## Point defects in crystals that contain phosphorus: maximum shift of a host atom and outward shift of the neighbours

This table contains the maximum shift of a host atom and outward shift of the neighbours of 13 point defects in crystals that contain phosphorus. All values were obtained from calculations with PET-OMat-S in UPET.

| crystal | crystal structure | defect | max. shift of a host atom (Å) | mean outward shift of neighbours (Å) |
|---|---|---|---|---|
| In4Sb3P | Pmm2 | In vacancy (next to 1 P and 3 Sb), cell of 31 atoms | 0.539 | −0.39 |
| Ga3In2As3P2 | Cm | P-on-Ga antisite (next to 1 As and 3 P), cell of 30 atoms | 0.140 | 0.00 |
| Al6Sb2As3P | Cm | As vacancy (site 3 of 3), cell of 35 atoms | 0.431 | −0.14 |
| Al5As4P | R3m | As-on-Al antisite (site 3 of 5), cell of 40 atoms | 0.124 | 0.12 |
| K4Li2AsP | Amm2 | Li vacancy, −3% biaxial strain in the (001) plane, cell of 31 atoms | 0.238 | 0.19 |
| In2SbP | P3m1 | In vacancy (next to 1 P and 3 Sb), cell of 35 atoms | 0.589 | −0.49 |
| In3AsP2 | I-4m2 | As-on-In antisite (next to 4 P), cell of 30 atoms | 0.033 | −0.03 |
| Al3SbAsP | P3m1 | Al vacancy (next to 1 As and 3 Sb), cell of 23 atoms | 0.270 | −0.26 |
| GaBAsP | R3m | Ga-on-As antisite, cell of 28 atoms | 0.371 | −0.04 |
| Ni2AsP | C2/m | As-on-P antisite, cell of 32 atoms | 0.152 | 0.12 |
| CaCo2P2 | I4/mmm | Co-on-P antisite, cell of 25 atoms | 0.092 | 0.00 |
| In4As3P | R3m | P vacancy, cell of 31 atoms | 0.431 | −0.11 |
| Ga2AsP | R3m | Ga vacancy (next to 3 As and 1 P), cell of 27 atoms | 0.300 | −0.25 |

Of the crystals in the table, the Li vacancy in K4Li2AsP has the largest outward shift of the neighbours (0.19 Å) and the In vacancy in In2SbP the smallest (−0.49 Å). In most cases, a larger outward shift of the neighbours is accompanied by a smaller maximum shift of a host atom. Compared with the As-on-In antisite in In3AsP2, the Li vacancy in K4Li2AsP has the larger outward shift of the neighbours (0.19 Å against −0.03 Å) and nevertheless the larger maximum shift of a host atom (0.238 Å against 0.033 Å), contrary to the tendency. A further exception is found for the P vacancy in In4As3P and the Al vacancy in Al3SbAsP. Although the P vacancy in In4As3P has the larger outward shift of the neighbours (−0.11 Å against −0.26 Å), its maximum shift of a host atom of 0.431 Å is larger than that of the Al vacancy in Al3SbAsP, which is 0.270 Å. Averaged over the 4 crystals that contain antimony, the outward shift of the neighbours is −0.32 Å. For the others, the mean is 0.00 Å.